### Table of shear modulus and mean nearest-neighbour distance for a set of crystals of three elements

This report covers 7 crystals of three elements. Their shear modulus and mean nearest-neighbour distance were obtained from PBEsol calculations carried out in GPAW 26.7.0 and are given in the following table.

| crystal | structure | shear modulus (GPa) | mean nearest-neighbour distance (Å) |
|---|---|---|---|
| Si2GeC | I2_12_12_1 | 89.3 | 2.06 |
| B3SbAs2 | I-4m2 | 110.2 | 2.11 |
| CsBe4P3 | P4/mmm | 43.8 | 2.35 |
| In4Sb3P | P-43m | 22.7 | 2.67 |
| Ca3SbCl3 | Pm-3m | 22.6 | 2.94 |
| BaPbS2 | R-3m | 27.1 | 3.04 |
| KNa2P | Heusler | 15.1 | 3.10 |

A higher shear modulus is, for the most part, accompanied by a smaller mean nearest-neighbour distance. The comparison of B3SbAs2 with Si2GeC runs against this tendency. Although the shear modulus of B3SbAs2 is higher, at 110.2 GPa compared with 89.3 GPa, its mean nearest-neighbour distance of 2.11 Å is larger than the 2.06 Å of Si2GeC. Of the crystals in the table, KNa2P has the largest mean nearest-neighbour distance, at 3.10 Å, and Si2GeC the smallest, at 2.06 Å.